Calculations with PET-OMat-S in UPET give the defect formation energy, maximum shift of a host atom and outward shift of the neighbours of 8 silicon vacancies in crystals that contain nitrogen, collected in the table.

| crystal | crystal structure | defect | defect formation energy (eV) | max. shift of a host atom (Å) | mean outward shift of neighbours (Å) |
|---|---|---|---|---|---|
| Zr3Si3N8 | R3 | Si vacancy, cell of 27 atoms | 6.3 | 0.91 | 0.505 |
| Ge2SiN4 | Pm | Si vacancy (site 2 of 2), cell of 27 atoms | 10.0 | 0.87 | 0.385 |
| Si2GeSn3N8 | Pm | Si vacancy (site 1 of 2), cell of 27 atoms | 9.8 | 0.57 | 0.306 |
| MgSiN2 | I-42d | Si vacancy, cell of 31 atoms | 11.0 | 0.33 | 0.323 |
| Si3Ge3N8 | P31c | Si vacancy, cell of 27 atoms | 11.4 | 0.28 | 0.124 |
| Si5GeN8 | Pm | Si vacancy (site 5 of 5), cell of 27 atoms | 11.1 | 0.23 | 0.201 |
| Si2GeN4 | I-42d | Si vacancy, cell of 27 atoms | 10.2 | 0.18 | 0.130 |
| Si3N4 | P6_3/m | Si vacancy, cell of 41 atoms | 8.6 | 0.18 | 0.120 |

Crystals with a larger maximum shift of a host atom tend to have a larger outward shift of the neighbours as well. Compared with the Si vacancy in MgSiN2, the Si vacancy in Si2GeSn3N8 has a larger maximum shift of a host atom, 0.57 Å against 0.33 Å, and nevertheless a smaller outward shift of the neighbours, 0.306 Å against 0.323 Å. Only neutral defects are treated, with energies computed for exchange of atoms with the pure elements.